# Films that contain oxygen: calculated mean nearest-neighbour distance, band gap, surface energy and ionisation energy

Calculations with r2SCAN in the unnamed code supply the mean nearest-neighbour distance, band gap, surface energy and ionisation energy of the 17 films that contain oxygen gathered in the following table.

```
crystal,crystal structure,film,mean nearest-neighbour distance (Å),band gap (eV),surface energy (J/m²),ionisation energy (eV)
YPO4(110),I4_1/amd,12.2 Å,1.67,5.5,1.1,7.673
SiO2(101),rutile,9.0 Å,1.68,5.0,2.2,7.251
TiWO5(100),Pmn2_1,9.4 Å,1.78,1.5,0.8,6.844
TiO2(100),C2/m,5.8 Å,1.84,3.7,0.5,8.264
NiWO4(110),P2/c,10.6 Å,1.86,1.6,1.0,7.782
TaNbO5(010),P2_1/m,9.6 Å,1.87,2.5,0.9,6.471
MgZn4O5(100),C2/m,4.3 Å,1.87,0.2,2.2,5.076
Ta2O5(100),Cmmm,7.7 Å,1.89,3.1,0.8,6.755
TaGaO4(010),P2/c,16.7 Å,1.90,3.8,1.5,7.893
ScZrTaO6(100),P4_2nm,4.8 Å,1.92,4.4,1.2,8.013
MgSb2O6(100),P4_2/mnm,7.0 Å,1.94,2.4,1.5,8.543
MgO(11-20),wurtzite,16.5 Å,1.95,3.9,1.6,5.868
SrNiO3(10-10),P6_3mc,18.5 Å,2.01,1.6,0.7,4.482
ZrO2(100),Pca2_1,7.9 Å,2.02,4.1,1.4,7.595
HfO2(010),P2_1/c,10.4 Å,2.03,2.3,2.8,3.773
CdSnO3(11-20),R3c,11.1 Å,2.06,1.2,1.3,6.750
Ba2Sn3O8(110),C2/m,17.1 Å,2.13,2.6,0.9,5.074
```

The surface energy ranges from 0.5 J/m² for TiO2(100) to 2.8 J/m² for HfO2(010). Within this set, knowing the mean nearest-neighbour distance gives no clear indication of the surface energy.